**Data brief: formation energy, mean nearest-neighbour distance and density of states near the Fermi level of crystals of space group P-3m1**

Calculated values of formation energy, mean nearest-neighbour distance and density of states near the Fermi level are given for 14 crystals of space group P-3m1. The calculations used LDA in VASP.

```json
[
  {"crystal": "Ti3CN2", "formation energy (eV/atom)": -1.7755, "mean nearest-neighbour distance (Å)": 2.0976, "DOS within 0.2 eV of the Fermi level (states/eV per atom)": 0.37},
  {"crystal": "ZrHfN2", "formation energy (eV/atom)": -2.1624, "mean nearest-neighbour distance (Å)": 2.2433, "DOS within 0.2 eV of the Fermi level (states/eV per atom)": 0.27},
  {"crystal": "YSc2N3", "formation energy (eV/atom)": -2.1987, "mean nearest-neighbour distance (Å)": 2.2688, "DOS within 0.2 eV of the Fermi level (states/eV per atom)": 0.03},
  {"crystal": "Zr3CN2", "formation energy (eV/atom)": -1.7963, "mean nearest-neighbour distance (Å)": 2.2733, "DOS within 0.2 eV of the Fermi level (states/eV per atom)": 0.30},
  {"crystal": "NiPt2Si6", "formation energy (eV/atom)": -0.4641, "mean nearest-neighbour distance (Å)": 2.3861, "DOS within 0.2 eV of the Fermi level (states/eV per atom)": 0.29},
  {"crystal": "Pd3Si2", "formation energy (eV/atom)": -0.5361, "mean nearest-neighbour distance (Å)": 2.4547, "DOS within 0.2 eV of the Fermi level (states/eV per atom)": 0.48},
  {"crystal": "Al3Pd2", "formation energy (eV/atom)": -0.8238, "mean nearest-neighbour distance (Å)": 2.5124, "DOS within 0.2 eV of the Fermi level (states/eV per atom)": 0.23},
  {"crystal": "Zn2Al3", "formation energy (eV/atom)": 0.1214, "mean nearest-neighbour distance (Å)": 2.5511, "DOS within 0.2 eV of the Fermi level (states/eV per atom)": 0.39},
  {"crystal": "GaIn2AsP2", "formation energy (eV/atom)": -0.0392, "mean nearest-neighbour distance (Å)": 2.6498, "DOS within 0.2 eV of the Fermi level (states/eV per atom)": 0.46},
  {"crystal": "AuRhSn2", "formation energy (eV/atom)": -0.3936, "mean nearest-neighbour distance (Å)": 2.6801, "DOS within 0.2 eV of the Fermi level (states/eV per atom)": 0.42},
  {"crystal": "Pd3Ir", "formation energy (eV/atom)": 0.0735, "mean nearest-neighbour distance (Å)": 2.6968, "DOS within 0.2 eV of the Fermi level (states/eV per atom)": 1.65},
  {"crystal": "Mn2ZnTe3", "formation energy (eV/atom)": 0.1123, "mean nearest-neighbour distance (Å)": 2.7365, "DOS within 0.2 eV of the Fermi level (states/eV per atom)": 0.70},
  {"crystal": "In3Au2", "formation energy (eV/atom)": -0.1853, "mean nearest-neighbour distance (Å)": 2.7764, "DOS within 0.2 eV of the Fermi level (states/eV per atom)": 0.36},
  {"crystal": "Ge2SnTe2Se", "formation energy (eV/atom)": -0.1898, "mean nearest-neighbour distance (Å)": 2.8989, "DOS within 0.2 eV of the Fermi level (states/eV per atom)": 0.03}
]
```

Of all the entries, Ge2SnTe2Se has the largest mean nearest-neighbour distance, at 2.8989 Å. The smallest mean nearest-neighbour distance, 2.0976 Å, is found for Ti3CN2. On the whole, the mean nearest-neighbour distance rises with the formation energy. Zn2Al3 and Ge2SnTe2Se run against this: Zn2Al3 has the higher formation energy (0.1214 eV/atom against -0.1898 eV/atom), yet its mean nearest-neighbour distance is smaller, 2.5511 Å against 2.8989 Å.